In the table, 13 crystals that contain barium are listed together with their elastic constant C44 and longitudinal speed of sound, obtained from PBEsol calculations performed in the unnamed plane-wave code.

| crystal | structure | C44 (GPa) | longitudinal speed of sound (km/s) |
|---|---|---|---|
| BaAlGe | P-6m2 | 36.9 | 4.5 |
| BaSrSbCl | P4/mmm | 10.2 | 3.5 |
| BaTa2Al2Pb3O12 | I4mm | 112.0 | 6.0 |
| Ba4SrO5 | I4/m | 36.6 | 4.7 |
| Ba3Zr2HfO9 | P-3m1 | 111.5 | 6.5 |
| Ba2Fe2H2Se2O | I4/mmm | 38.1 | 4.2 |
| Ba2ZrTiO6 | P4/mmm | 99.8 | 7.1 |
| BaSr2Ti3O9 | P-3m1 | 114.5 | 7.8 |
| BaSnO3 | cubic perovskite | 94.6 | 6.2 |
| BaGe2PbO6 | P4/mmm | 145.8 | 6.2 |
| BaHgO2 | R-3m | 5.4 | 3.2 |
| Ba8Bi4H2O | I4/mmm | 15.5 | 3.1 |
| Ba2TiTaO6 | Fm-3m | 102.3 | 6.5 |

When the crystals are compared in pairs, the one with the higher elastic constant C44 usually also has the higher longitudinal speed of sound. A counterexample is BaGe2PbO6, whose elastic constant C44 (145.8 GPa) is higher than that of Ba2ZrTiO6 (99.8 GPa) but whose longitudinal speed of sound (6.2 km/s) is lower than the value for Ba2ZrTiO6 (7.1 km/s).

Separating the 3 crystals that contain titanium from the others gives mean elastic constants C44 of 105.5 GPa and 60.7 GPa, respectively. The elastic constants C44 range from 5.4 GPa for BaHgO2 to 145.8 GPa for BaGe2PbO6.